# Densities of states near the Fermi level of crystals of three elements

The values in the table were obtained from r2SCAN+rVV10 calculations in VASP 6.6.1 and cover the densities of states near the Fermi level of 8 crystals of three elements. The calculations started from crystal structures that had been relaxed with PBE+D3(BJ). The mean atomic mass was derived from the formula of each crystal rather than calculated.

```json
[
  {"crystal": "ScNbS4 (P-6m2)", "mean atomic mass (u)": 44.35, "DOS within 0.2 eV of the Fermi level (states/eV per atom)": 0.6},
  {"crystal": "Nb2SeS3 (P3m1)", "mean atomic mass (u)": 60.16, "DOS within 0.2 eV of the Fermi level (states/eV per atom)": 0.9},
  {"crystal": "MoPBr (P-6m2)", "mean atomic mass (u)": 68.94, "DOS within 0.2 eV of the Fermi level (states/eV per atom)": 0.9},
  {"crystal": "WSnS4 (Cm)", "mean atomic mass (u)": 71.80, "DOS within 0.2 eV of the Fermi level (states/eV per atom)": 0.3},
  {"crystal": "VSnSe4 (C2/m)", "mean atomic mass (u)": 80.92, "DOS within 0.2 eV of the Fermi level (states/eV per atom)": 0.5},
  {"crystal": "NbMoSe4 (P-6m2)", "mean atomic mass (u)": 84.12, "DOS within 0.2 eV of the Fermi level (states/eV per atom)": 0.4},
  {"crystal": "InAuO2 (P3m1)", "mean atomic mass (u)": 85.95, "DOS within 0.2 eV of the Fermi level (states/eV per atom)": 0.5},
  {"crystal": "MoSbBr (P-6m2)", "mean atomic mass (u)": 99.20, "DOS within 0.2 eV of the Fermi level (states/eV per atom)": 0.9}
]
```

The values did not reveal any clear link between the density of states near the Fermi level and the mean atomic mass.